This table reports the formation energy, density of states near the Fermi level and transverse speed of sound of 8 crystals that contain aluminium, calculated with PBEsol using VASP 6.6.1.

\begin{tabular}{lrrrr}
\hline
crystal & structure & formation energy (eV/atom) & DOS within 0.2 eV of the Fermi level (states/eV per atom) & transverse speed of sound (km/s) \\
\hline
AlNiCuRh & Pmm2 & -0.2672 & 0.85 & 2.82 \\
Sc3AlPb & Pm-3m & 0.0667 & 0.46 & 2.55 \\
LuYMgAl & F-43m & -0.2709 & 0.58 & 2.60 \\
AlCo2Ir & P4/mmm & -0.2236 & 1.19 & 3.21 \\
TaAlNi2 & Heusler & -0.4756 & 0.58 & 2.42 \\
TiAlAg & P6\_3/mmc & -0.1972 & 0.94 & 3.09 \\
Al2CoAg & Heusler & -0.2149 & 0.57 & 2.63 \\
LaAlSe3 & cubic perovskite & -1.1372 & 0.20 & 2.54 \\
\hline
\end{tabular}

Across the table, the transverse speed of sound ranges from 2.42 km/s for TaAlNi2 to 3.21 km/s for AlCo2Ir. Moving to entries with a higher density of states near the Fermi level, one usually finds that the transverse speed of sound is higher as well. This does not hold for TaAlNi2 compared with Sc3AlPb. With a higher density of states near the Fermi level, 0.58 states/eV per atom versus 0.46 states/eV per atom, TaAlNi2 nonetheless has a lower transverse speed of sound, 2.42 km/s versus 2.55 km/s.